Listing of Poisson's ratio, elastic constant C13 and Young's modulus for crystals that contain nitrogen

All values below come from r2SCAN calculations in VASP and give the Poisson's ratio, elastic constant C13 and Young's modulus of 14 crystals that contain nitrogen.

```
crystal    structure  Poisson's ratio  C13 (GPa)  Young's modulus (GPa)
BN          wurtzite             0.12      59.40                 901.33
Sc3AlN4       P4/mmm             0.19     125.60                 405.43
Y2PN          P4/mmm             0.20      47.68                 200.40
Sc3GaN4       P4/mmm             0.20     130.10                 371.48
ZrTiCN        P4/mmm             0.21     115.40                 454.86
AlBAsN          P3m1             0.21      51.05                 275.23
AlGa2N3        P-3m1             0.21      81.03                 435.32
Sc3InN4       P4/mmm             0.22     123.19                 350.35
ScAlInN3        P3m1             0.25      97.16                 329.73
InSiCN          P3m1             0.25      79.22                 262.73
CaTaNO2       P4/mmm             0.25     100.28                 321.62
AlIn2N3        I-4m2             0.30     134.44                 190.34
AlIn3As3N       P3m1             0.31      42.55                  81.75
CaCN2           R-3m             0.38      57.31                  55.13
```

A higher Poisson's ratio mostly comes with a lower Young's modulus. Not every pair follows the rule. The Poisson's ratio of Sc3InN4 is higher than that of Y2PN, 0.22 against 0.20, yet its Young's modulus, 350.35 GPa, is higher than that of Y2PN, 200.40 GPa.

Compare also ZrTiCN with Sc3GaN4: the higher Poisson's ratio belongs to ZrTiCN at 0.21, against 0.20 for Sc3GaN4, yet ZrTiCN has the higher Young's modulus, 454.86 GPa against 371.48 GPa. Going down the group, each step increases the Poisson's ratio: Sc3AlN4 0.19, Sc3GaN4 0.20, Sc3InN4 0.22.